For 6 crystals of space group Imm2 we calculated the effective electron mass and formation energy with LDA, using the unnamed plane-wave code, and the results are collected in the following table.

| crystal | electron mass (mₑ) | formation energy (eV/atom) |
|---|---|---|
| Ga2In3As2P3 | 0.035 | -0.2495 |
| ZnCd2Te2Se | 0.055 | -0.4170 |
| YSc2In2N5 | 0.268 | -1.2599 |
| YSc2Al2N5 | 0.284 | -1.7372 |
| YSc2Ga2N5 | 0.293 | -1.3234 |
| Y4Te4SeS | 0.904 | -1.4261 |

The formation energy spans from -1.7372 eV/atom for YSc2Al2N5 to -0.2495 eV/atom for Ga2In3As2P3. Crystals with a larger effective electron mass mostly have a lower formation energy.

Not every pair fits. YSc2Ga2N5 has an effective electron mass of 0.293 mₑ and YSc2Al2N5 one of 0.284 mₑ, so the effective electron mass of YSc2Ga2N5 is larger, but the formation energy of YSc2Ga2N5 is higher: -1.3234 eV/atom, compared with -1.7372 eV/atom for YSc2Al2N5. Replacing one element by heavier members of its group, YSc2Al2N5 -1.7372 eV/atom, YSc2Ga2N5 -1.3234 eV/atom, YSc2In2N5 -1.2599 eV/atom, raises the formation energy each time.